Calculations with PBE in VASP 6.6.1 yield the density, formation energy, bulk modulus and mean nearest-neighbour distance of 6 crystals of four elements, which the table collects.

```
crystal,density (g/cm³),formation energy (eV/atom),bulk modulus (GPa),mean nearest-neighbour distance (Å)
MnCoPdPt (P4mm),12.370,-0.05,134,2.549
ScAl2GaN4 (P3m1),3.922,-1.17,169,1.943
Cs2SnH6O6 (R-3),3.957,-1.32,20,1.326
Sc2PBrCl2 (P4/mmm),3.125,-1.48,58,2.566
Si2GeSnO8 (C2),3.200,-2.12,16,1.674
NaCaLaCl6 (P312),2.593,-2.27,24,2.797
```

Crystals with a higher formation energy tend to have a higher density as well, though not without exception. ScAl2GaN4 and Cs2SnH6O6 depart from this pattern. The formation energy is higher for ScAl2GaN4 (-1.17 eV/atom) than for Cs2SnH6O6 (-1.32 eV/atom), yet the density of ScAl2GaN4, at 3.922 g/cm³, is lower than the 3.957 g/cm³ found for Cs2SnH6O6.